## Results for crystals that contain copper: mean nearest-neighbour distance and density

The table below lists the mean nearest-neighbour distance and density of 14 crystals that contain copper, calculated with PW91 in SIESTA 5.4.2. The mean atomic mass is not a result of the calculations. It follows directly from the chemical formula.

| crystal | structure | mean nearest-neighbour distance (Å) | density (g/cm³) | mean atomic mass (u) |
|---|---|---|---|---|
| Cs2CuF6 | Fm-3m | 2.167 | 4.063 | 49 |
| CdCu4S5 | R3m | 2.295 | 4.542 | 53 |
| CrCuS2 | R3m | 2.310 | 4.473 | 45 |
| GaCuAsBr | I2_12_12_1 | 2.456 | 4.758 | 72 |
| Ga4NiCu4Pt | P4mm | 2.563 | 9.488 | 79 |
| AlNiCuPt | F-43m | 2.581 | 10.796 | 86 |
| Ga4NiCu4Au | P4mm | 2.595 | 9.210 | 79 |
| Cu6RhIr | P-6m2 | 2.597 | 11.144 | 85 |
| LaCu5 | P6/mmm | 2.608 | 7.999 | 76 |
| KCu4As2 | R-3m | 2.610 | 5.729 | 63 |
| InCuPd2 | P-6m2 | 2.619 | 8.796 | 98 |
| Ba2CuSe3 | P-6 | 2.643 | 3.964 | 96 |
| CuIr3 | Cu3Au type | 2.708 | 18.922 | 160 |
| CuAg5Sn2 | Pmm2 | 2.922 | 9.270 | 105 |

CuAg5Sn2 has the largest mean nearest-neighbour distance in the table, at 2.922 Å, whereas the smallest mean nearest-neighbour distance belongs to Cs2CuF6, at 2.167 Å. As the mean atomic mass becomes higher, the mean nearest-neighbour distance mostly becomes larger too, with some exceptions. The trend does not hold everywhere. Compare AlNiCuPt and KCu4As2, with a mean atomic mass of 86 u and 63 u respectively. Although AlNiCuPt has the higher mean atomic mass, its mean nearest-neighbour distance of 2.581 Å is smaller than the 2.610 Å found for KCu4As2.